HSE06 calculations in the unnamed plane-wave code gave the distance to the site's neighbours and density of states near the Fermi level listed here for 9 tin-doped crystals.

```
crystal,crystal structure,defect,mean distance to neighbours (Å),DOS within 0.4 eV of the Fermi level (states/eV per atom)
Sc2BiP,P6_3/mmc,"Sn-doped, cell of 32 atoms",3.002,0.360
TiAl3,Cu3Au type,"Sn-doped, cell of 32 atoms",2.871,0.460
PdSe2,Pa-3,"Sn-doped, cell of 24 atoms",2.859,0.456
InAs,rock salt,"Sn-doped, cell of 32 atoms",2.836,0.492
PtSi,Pnma,"Sn-doped, cell of 32 atoms",2.816,0.228
MnPt3,Cu3Au type,"Sn-doped, cell of 32 atoms",2.805,0.450
Al3Cu2,P-3m1,"Sn-doped, cell of 30 atoms",2.628,0.224
Si2Ge9C,P3m1,"Sn-doped, cell of 36 atoms",2.567,0.059
FeSi,CsCl type,"Sn-doped, cell of 32 atoms",2.447,0.082
```

The density of states near the Fermi level ranges from 0.059 states/eV per atom for Sn-doped Si2Ge9C to 0.492 states/eV per atom for Sn-doped InAs. The density of states near the Fermi level mostly rises with the distance to the site's neighbours: a larger distance to the site's neighbours tends to come with a higher density of states near the Fermi level. Compare Sn-doped Sc2BiP and Sn-doped InAs: the distance to the site's neighbours is 3.002 Å against 2.836 Å, so larger for Sn-doped Sc2BiP, but the density of states near the Fermi level of Sn-doped Sc2BiP, 0.360 states/eV per atom, is lower than the 0.492 states/eV per atom of Sn-doped InAs. The 3 crystals that contain silicon have a mean density of states near the Fermi level of 0.123 states/eV per atom, the others one of 0.407 states/eV per atom.